For 11 films with (100) faces, the mean nearest-neighbour distance, electron affinity and band gap were computed at the PBE level with GPAW. The table gives the results.

```
crystal           crystal structure    film  mean nearest-neighbour distance (Å)  electron affinity (eV)  band gap (eV)
Pb6SeS5(100)                   C2/m  19.2 Å                                2.871                    4.10          0.180
Al2Ga2InSb5(100)               Imm2   6.7 Å                                2.701                    4.56          0.203
Ga2BAs3(100)                   Imm2   5.7 Å                                2.219                    4.78          0.232
TeO3(100)                      Pnma  13.2 Å                                1.906                    8.51          0.406
Cs2PdI6(100)                 I4/mmm  18.5 Å                                3.004                    5.40          0.485
TlBiSeS(100)                   C2/m  22.6 Å                                2.947                    3.56          0.629
MnCdTe2(100)                 Pmn2_1   4.6 Å                                2.701                    3.97          1.039
InBiO3(100)                    Pnma  12.2 Å                                2.169                    3.85          1.949
Li3PS4(100)                   I-42m  14.0 Å                                2.185                    3.80          1.992
CsNa2BO3(100)                  Pmmn  11.7 Å                                1.876                    1.78          2.195
Sr2ZrTiO6(100)                 I4/m   5.7 Å                                2.025                    1.83          3.564
```

The band gap spans from 0.180 eV for Pb6SeS5(100) to 3.564 eV for Sr2ZrTiO6(100). The table shows a tendency for the band gap to drop as the electron affinity rises.

Compare TeO3(100) and Pb6SeS5(100): the electron affinity is 8.51 eV for TeO3(100) and 4.10 eV for Pb6SeS5(100), while the band gap is 0.406 eV and 0.180 eV. Against the tendency, the band gap of TeO3(100) is larger. The 4 crystals that contain oxygen have a mean band gap of 2.029 eV, the others one of 0.680 eV.